# Band gap, mean nearest-neighbour distance, electron affinity and surface energy in films with (110) faces

This table gives calculated values of the band gap, mean nearest-neighbour distance, electron affinity and surface energy for 12 films with (110) faces. The calculations were carried out with r2SCAN in VASP 6.6.1.

| crystal | crystal structure | film | band gap (eV) | mean nearest-neighbour distance (Å) | electron affinity (eV) | surface energy (J/m²) |
|---|---|---|---|---|---|---|
| BN(110) | zinc blende | 11.5 Å | 3.073 | 1.529 | 3.819 | 2.964 |
| LiInO2(110) | I4_1/amd | 6.1 Å | 2.135 | 1.938 | 3.565 | 1.584 |
| AlN(110) | rock salt | 10.0 Å | 1.534 | 1.957 | 3.188 | 3.567 |
| LaSO(110) | Cmce | 5.4 Å | 2.515 | 2.152 | 1.657 | 0.965 |
| GaCuSe2(110) | I-42d | 7.9 Å | 1.425 | 2.361 | 3.864 | 0.428 |
| TlCuSe2(110) | I-42d | 4.1 Å | 0.384 | 2.400 | 4.611 | 0.293 |
| AlAs(110) | zinc blende | 12.1 Å | 1.378 | 2.437 | 4.244 | 0.863 |
| HfSnS4(110) | Imma | 7.8 Å | 1.197 | 2.437 | 5.225 | 0.462 |
| HgS(110) | zinc blende | 16.6 Å | 0.516 | 2.503 | 5.224 | 0.225 |
| InSb(110) | zinc blende | 9.4 Å | 0.985 | 2.826 | 3.802 | 0.438 |
| PbSe(110) | rock salt | 8.8 Å | 1.395 | 2.858 | 3.389 | 0.303 |
| SrCl2(110) | fluorite | 7.3 Å | 5.100 | 2.959 | 1.156 | 0.350 |

The largest band gap in the table belongs to SrCl2(110) (5.100 eV), while TlCuSe2(110) has the smallest (0.384 eV). In general, the electron affinity is smaller where the band gap is larger, with some exceptions. A case that does not fit is that of BN(110) and AlN(110). The band gap is 3.073 eV for BN(110) and 1.534 eV for AlN(110), and the electron affinity is 3.819 eV and 3.188 eV, so the crystal with the larger band gap here has the larger electron affinity.